**Calculated elastic constant C44, shear modulus, bulk modulus and density of crystals that contain yttrium**

The table below lists the elastic constant C44, shear modulus, bulk modulus and density of 8 crystals that contain yttrium, all calculated with optB88-vdW in VASP 6.6.1.

| crystal | C44 (GPa) | shear modulus (GPa) | bulk modulus (GPa) | density (g/cm³) |
|---|---|---|---|---|
| YBi (rock salt) | 21 | 33.06 | 56.33 | 7.855 |
| YAlO3 (cubic perovskite) | 155 | 146.21 | 212.06 | 5.378 |
| YAl3 (Cu3Au type) | 55 | 55.35 | 71.55 | 3.631 |
| YSn3 (Cu3Au type) | 26 | 15.91 | 58.31 | 7.013 |
| YGa3 (Cu3Au type) | 35 | 35.29 | 66.83 | 6.326 |
| YIn3 (Cu3Au type) | 25 | 24.01 | 55.27 | 7.195 |
| YN (rock salt) | 125 | 124.96 | 165.52 | 5.828 |
| YPb3 (Cu3Au type) | 19 | 10.19 | 51.89 | 10.159 |

The density ranges from 3.631 g/cm³ for YAl3 up to 10.159 g/cm³ for YPb3. In general, a higher density goes along with a lower elastic constant C44 in this set. YAlO3 and YAl3 go against this: YAlO3 has the higher density of the two (5.378 g/cm³ against 3.631 g/cm³), yet its elastic constant C44 is higher (155 GPa against 55 GPa). Going down the group in the series YAl3 3.631 g/cm³, YGa3 6.326 g/cm³, YIn3 7.195 g/cm³, the density rises at each step.